Calculations with PBEsol in GPAW provide the minimum direct gaps of the 14 crystals that contain copper shown in the table below. Relaxation of the crystal structures was carried out in advance with r2SCAN. Unlike the other quantities, the mean atomic mass is not calculated but derived from the chemical formula.

```
crystal,structure,mean atomic mass (u),minimum direct gap (eV)
CuCl,zinc blende,49,0.176
Ga2CuAuS4,I-4,66,0.341
ZnCu2SiSeS3,Cm,49,0.943
ZnCu2SiS4,I-4,44,1.534
CuSbS2,Pnma,62,0.652
ZrCdCu2Se4,I-42m,81,0.787
Al2CuAuS4,I-4,55,1.135
ScInCu2O4,C2/m,44,1.254
ZnCu2SiTe4,I-42m,91,0.219
CdCu2SiTe4,I-42m,97,0.339
Sc4Cu2AsPSe4,C222,61,0.518
Zn2GaCuS4,I-42m,49,1.202
Cu2O,Pn-3m,48,0.524
CuBO2,P2_1/c,27,1.655
```

- Of the crystals listed, CuBO2 has the largest minimum direct gap, at 1.655 eV, and CuCl the smallest minimum direct gap, at 0.176 eV.
- As a rule, though with some exceptions, the crystals with a larger minimum direct gap are those with a lower mean atomic mass.
- One departure concerns ZrCdCu2Se4 and CuCl. With a minimum direct gap of 0.787 eV, ZrCdCu2Se4 exceeds CuCl (0.176 eV), while its mean atomic mass, at 81 u, is higher than that of CuCl, at 49 u.
- A similar exception is presented by Al2CuAuS4 and Cu2O. Of the two, Al2CuAuS4 has the larger minimum direct gap (1.135 eV and 0.524 eV, respectively), while its mean atomic mass of 55 u is nonetheless higher than the value of 48 u obtained for Cu2O.
- Of the crystals in the table, 3 contain oxygen. Their mean minimum direct gap is 1.144 eV, while that of the remaining crystals is 0.713 eV.
- A similar minimum direct gap does not guarantee a similar mean atomic mass: Ga2CuAuS4 and CdCu2SiTe4, at 0.341 eV and 0.339 eV, have a mean atomic mass of 66 u and 97 u respectively.